# Calculated volume per atom, density, bulk modulus and maximum zone-centre phonon frequency without LO shift of crystals of space group Pmm2

The table lists the volume per atom, density, bulk modulus and maximum zone-centre phonon frequency without LO shift of 20 crystals of space group Pmm2, which we calculate with PET-OMat-S in UPET.

| crystal | volume per atom (Å³) | density (g/cm³) | bulk modulus (GPa) | max. phonon at Γ, no LO shift (cm⁻¹) |
|---|---|---|---|---|
| GaIn3Bi3As | 35.8 | 6.468 | 33.7 | 181.05 |
| Ga3In2BSb6 | 29.7 | 5.491 | 45.1 | 506.16 |
| Mg2Zn2Te3S | 29.1 | 4.232 | 41.1 | 325.68 |
| NaScBi2As2 | 26.1 | 6.729 | 33.9 | 195.21 |
| Al4SbAsP2 | 23.6 | 3.223 | 67.8 | 389.51 |
| Ga5InP6 | 21.7 | 4.136 | 72.0 | 370.10 |
| Sc2ZrNbAg4 | 19.5 | 7.529 | 92.4 | 201.14 |
| Ta3Nb3Sb2 | 18.8 | 11.763 | 167.1 | 223.91 |
| ZrWMo2Si4 | 15.9 | 7.569 | 169.3 | 421.00 |
| ZrTiW2Si4 | 15.8 | 8.134 | 156.4 | 416.69 |
| NiCuAgSn | 15.5 | 9.357 | 108.7 | 203.21 |
| TaVMo2P4 | 14.6 | 7.806 | 190.5 | 413.20 |
| NbWSiC | 13.8 | 9.531 | 221.8 | 572.60 |
| Fe3Ni4Pd2Pt3 | 13.1 | 12.643 | 80.0 | 253.44 |
| MnCoNiPt | 12.7 | 12.036 | 128.4 | 232.15 |
| ZrTa3C4 | 12.0 | 11.752 | 246.9 | 629.44 |
| V2GeSnH2 | 11.7 | 6.986 | 124.7 | 1383.73 |
| ZrNb3N4 | 11.2 | 7.900 | 296.1 | 637.11 |
| TiTaCN | 10.8 | 9.799 | 244.0 | 594.57 |
| HfCrN2 | 10.0 | 10.743 | 229.9 | 614.51 |

- Sorting by volume per atom, we find that the bulk modulus mostly falls as the volume per atom rises.
- A case that does not fit is the comparison of Ta3Nb3Sb2 (volume per atom 18.8 Å³, bulk modulus 167.1 GPa) with Fe3Ni4Pd2Pt3 (volume per atom 13.1 Å³, bulk modulus 80.0 GPa), where the larger volume per atom is accompanied by a higher bulk modulus.
- The mean bulk modulus is 256.7 GPa among the 3 crystals that contain nitrogen and 116.5 GPa among the others.
- Among the crystals, ZrNb3N4 reaches the highest bulk modulus with 296.1 GPa, while GaIn3Bi3As shows the lowest bulk modulus with 33.7 GPa.

Whether each crystal can be made lies outside what these calculations show, and some exist only on paper.